## Calculated minimum direct gap and formation energy of crystals of space group Pm

For 15 crystals of space group Pm, we calculated the minimum direct gap and formation energy with PBE, using the unnamed code, and gathered the results in the table.

\begin{tabular}{lrr}
\hline
crystal & minimum direct gap (eV) & formation energy (eV/atom) \\
\hline
Ta2NbPO10 & 2.0 & -2.40 \\
ScAl2InCd2O8 & 1.7 & -2.19 \\
Cd8TeSe3S4 & 0.2 & -0.60 \\
V3Bi3N8 & 0.8 & 0.02 \\
Si5SnC6 & 1.2 & -0.02 \\
Mg3CdGe4O8 & 1.4 & -1.59 \\
Mg2ZnCdS4 & 2.2 & -1.08 \\
Mg2ZnCdTe4 & 1.4 & -0.66 \\
HfTi3O8 & 3.1 & -3.11 \\
TaVO5 & 1.5 & -2.47 \\
Ge5SnN8 & 1.3 & 0.10 \\
GaIn2BP4 & 0.2 & -0.07 \\
Mg2ZnCdSe4 & 1.5 & -0.95 \\
HfSn3O8 & 2.3 & -1.88 \\
KNaH2S2 & 2.9 & -0.71 \\
\hline
\end{tabular}

Look down the table and a trend appears: crystals whose formation energy is higher usually have a minimum direct gap that is smaller. KNaH2S2 and TaVO5 go against this trend. KNaH2S2 has the higher formation energy (-0.71 eV/atom against -2.47 eV/atom), yet its minimum direct gap is larger, at 2.9 eV against 1.5 eV.

Ge5SnN8 and Cd8TeSe3S4 break the pattern too: Ge5SnN8 has the higher formation energy (0.10 eV/atom against -0.60 eV/atom), yet its minimum direct gap is larger than that of Cd8TeSe3S4 (1.3 eV against 0.2 eV). Swap one element for the next one down its group, and the minimum direct gap goes down every time: Mg2ZnCdS4 2.2 eV, Mg2ZnCdSe4 1.5 eV, Mg2ZnCdTe4 1.4 eV.